# Crystals of space group Pm that contain fluorine: formation energy and band gap

For 7 crystals of space group Pm that contain fluorine, the formation energy and band gap listed here come from calculations with PBEsol, carried out in Quantum ESPRESSO. Unlike the other columns, the mean atomic mass needs no calculation of this kind, since it comes straight from the formula. Calculations with PBEsol usually underestimate band gaps compared with measurement.

| crystal | formation energy (eV/atom) | band gap (eV) | mean atomic mass (u) |
|---|---|---|---|
| La4HN3F2 | −2.0544 | 1.3 | 63.67 |
| BaPbIClF2 | −2.4152 | 3.3 | 90.81 |
| Ba2SrPbI2Cl2F4 | −2.7821 | 3.8 | 80.85 |
| BaSrIClF2 | −3.1359 | 4.3 | 70.88 |
| Ba3CdF8 | −3.4523 | 4.7 | 56.37 |
| Ca4BrClF6 | −3.5152 | 5.0 | 32.47 |
| CaMg7O2F12 | −3.3743 | 5.0 | 21.37 |

There is a general trend linking the two properties. Crystals whose band gap is larger mostly have a formation energy that is lower. The comparison between CaMg7O2F12 and Ba3CdF8 breaks the pattern. The band gap is 5.0 eV for CaMg7O2F12 and 4.7 eV for Ba3CdF8, but the formation energy of CaMg7O2F12, −3.3743 eV/atom, is higher than the −3.4523 eV/atom found for Ba3CdF8.